Computed Young's modulus, elastic constant C13 and maximum zone-centre phonon frequency without LO shift of crystals of space group I-4m2

The table gives Young's modulus, elastic constant C13 and maximum zone-centre phonon frequency without LO shift of 19 crystals of space group I-4m2. These are calculated values, obtained with PBE in VASP.

\begin{tabular}{lrrr}
\hline
crystal & Young's modulus (GPa) & C13 (GPa) & max. phonon at Γ, no LO shift (cm⁻¹) \\
\hline
HfGeO4 & 159 & 129 & 714.28 \\
TiSi4C5 & 276 & 128 & 865.88 \\
In5Sb4As & 51 & 29 & 185.87 \\
ZrFePdSi2 & 227 & 118 & 506.47 \\
Al3Sb2P & 83 & 42 & 373.64 \\
LuNbSi2O8 & 244 & 129 & 1026.01 \\
In5Sb3As2 & 53 & 31 & 194.59 \\
Zn4BeSe5 & 78 & 47 & 488.89 \\
Mg2HgTe2Se & 37 & 32 & 267.06 \\
YSc2InN4 & 289 & 109 & 492.53 \\
MgCd4TeS4 & 44 & 43 & 324.19 \\
In3SbP2 & 65 & 38 & 285.56 \\
Cd5TeSe4 & 39 & 37 & 182.36 \\
NbAl2Ni & 127 & 107 & 359.96 \\
Hg5Te3Se2 & 35 & 32 & 142.80 \\
Al2Ga3Sb2As3 & 86 & 39 & 348.28 \\
Al3SbAs2 & 88 & 44 & 357.82 \\
LaTaGe2O8 & 167 & 113 & 835.23 \\
ScTaO4 & 150 & 117 & 660.28 \\
\hline
\end{tabular}

The trend is positive. Crystals whose elastic constant C13 is higher usually show a higher maximum zone-centre phonon frequency without LO shift. The trend fails for ZrFePdSi2 and LaTaGe2O8. Of the two, ZrFePdSi2 has the higher elastic constant C13, at 118 GPa against 113 GPa. Yet its maximum zone-centre phonon frequency without LO shift of 506.47 cm⁻¹ is lower than the 835.23 cm⁻¹ of LaTaGe2O8. Grouped by whether they contain oxygen: mean maximum zone-centre phonon frequency without LO shift is 808.95 cm⁻¹ for the 4 that do and 358.39 cm⁻¹ for those that do not.